Each row of the table corresponds to one of 12 niobium-doped crystals and gives its change in volume per atom, maximum atomic spin moment and distance to the site's neighbours. The values were calculated with r2SCAN+rVV10 using the unnamed code.

```
crystal  crystal structure                      defect  change in volume (%)  max. spin moment of an atom (μB)  mean distance to neighbours (Å)
InSe                   R3m  Nb-doped, cell of 28 atoms                 −3.05                              1.05                           2.6748
PbTe             rock salt  Nb-doped, cell of 32 atoms                 −1.71                              2.35                           3.0302
CaF2              fluorite  Nb-doped, cell of 24 atoms                 −1.20                              0.69                           2.3099
Sb2Te3                R-3m  Nb-doped, cell of 35 atoms                 −0.99                              1.53                           2.8771
InP               wurtzite  Nb-doped, cell of 36 atoms                 −0.29                              1.15                           2.4733
MnSnO3                 R-3  Nb-doped, cell of 40 atoms                 −0.10                              4.16                           2.0602
SiGe           zinc blende  Nb-doped, cell of 54 atoms                  0.93                              0.68                           2.5210
Ta2VO6            P4_2/mnm  Nb-doped, cell of 36 atoms                  0.99                              2.20                           2.1070
FeNi3           Cu3Au type  Nb-doped, cell of 32 atoms                  1.70                              3.29                           2.5323
VPt3S8               P-3m1  Nb-doped, cell of 36 atoms                  2.23                              1.33                           2.4859
Ni                     fcc  Nb-doped, cell of 27 atoms                  2.52                              0.84                           2.4962
SiC                 P6_3mc  Nb-doped, cell of 32 atoms                  2.71                              0.44                           2.0486
```

There is no evident connection between the distance to the site's neighbours and the maximum atomic spin moment of the crystals listed here. A close match in distance to the site's neighbours does not imply a close match in maximum atomic spin moment, as the comparison of Nb-doped FeNi3 and Nb-doped Ni shows: their distances to the site's neighbours are 2.5323 Å and 2.4962 Å, their maximum atomic spin moments 3.29 μB and 0.84 μB. Of all entries, Nb-doped MnSnO3 has the largest maximum atomic spin moment, at 4.16 μB, while Nb-doped SiC has the smallest maximum atomic spin moment, at 0.44 μB.